Density, formation energy and net spin moment per atom of crystals of space group Cm: calculated values

The table lists the density, formation energy and net spin moment per atom of 10 crystals of space group Cm, calculated with PBEsol in VASP.

```
crystal       density (g/cm³)  formation energy (eV/atom)  net moment per atom (μB)
MnZnTe2                   5.5                     -0.1706                       0.0
FeCuSO                    5.4                     -0.5503                       0.0
FeNiB2                    7.3                     -0.4143                       0.0
Mg2ZnCd2CuO6              5.3                     -1.5173                       0.1
CoNi2RhRu                10.9                      0.0808                       0.2
Ti2FeRuO6                 4.1                     -1.9569                       0.4
FeRuSb2O6                 6.4                     -1.0845                       0.5
FeRuBi2O6                 8.8                     -1.0802                       0.5
CoNiPd2                  10.9                      0.0484                       0.8
Fe3CoPd3                 10.1                      0.0372                       1.6
```

Most crystals with a higher formation energy also show a higher density. MnZnTe2 departs from the tendency relative to FeRuBi2O6: a higher formation energy (-0.1706 eV/atom against -1.0802 eV/atom) with a lower density (5.5 g/cm³ against 8.8 g/cm³). For the 3 crystals that contain cobalt, the mean density is 10.6 g/cm³, compared with 6.1 g/cm³ for the others.